The table gives elastic constant C44, shear modulus and formation energy for 13 crystals that contain scandium, calculated with SevenNet-0+D3(BJ) in SevenNet. Mean atomic mass needs no calculation and is derived from the formula.

| crystal | structure | C44 (GPa) | shear modulus (GPa) | formation energy (eV/atom) | mean atomic mass (u) |
|---|---|---|---|---|---|
| ScSb3Te3Se3 | R3m | 9 | 11 | -0.5580 | 103 |
| Sc2Br3Cl3 | R3 | 3 | 7 | -2.1699 | 54 |
| LuScO3 | R-3c | 49 | 43 | -3.4980 | 54 |
| Y2ScInN4 | R3m | 77 | 80 | -1.4160 | 49 |
| ScIn3O6 | R3 | 58 | 57 | -2.1558 | 49 |
| YScInN3 | P3m1 | 76 | 79 | -1.2687 | 48 |
| Sc2Br3F3 | R3 | 4 | 10 | -2.8622 | 48 |
| Y3ScAl4In4N12 | P3m1 | 87 | 73 | -0.9221 | 44 |
| ScTaGe2O8 | I-4m2 | 69 | 80 | -2.4246 | 42 |
| YScN2 | P4/mmm | 99 | 102 | -1.9257 | 40 |
| ScGa2InO6 | R3 | 67 | 68 | -2.2785 | 40 |
| ScGaCu2O4 | P-3m1 | 13 | 36 | -1.8697 | 38 |
| Sc2GaInO6 | P-6m2 | 72 | 61 | -2.6519 | 37 |

Crystals with a higher shear modulus mostly have a higher elastic constant C44 as well. An exception is ScTaGe2O8. Its shear modulus, 80 GPa, is higher than that of Y3ScAl4In4N12, 73 GPa, but its elastic constant C44, 69 GPa, is lower than the 87 GPa of Y3ScAl4In4N12. The shear modulus averages 84 GPa among the 4 crystals that contain yttrium and 41 GPa among the rest. The shear modulus is highest for YScN2 and lowest for Sc2Br3Cl3.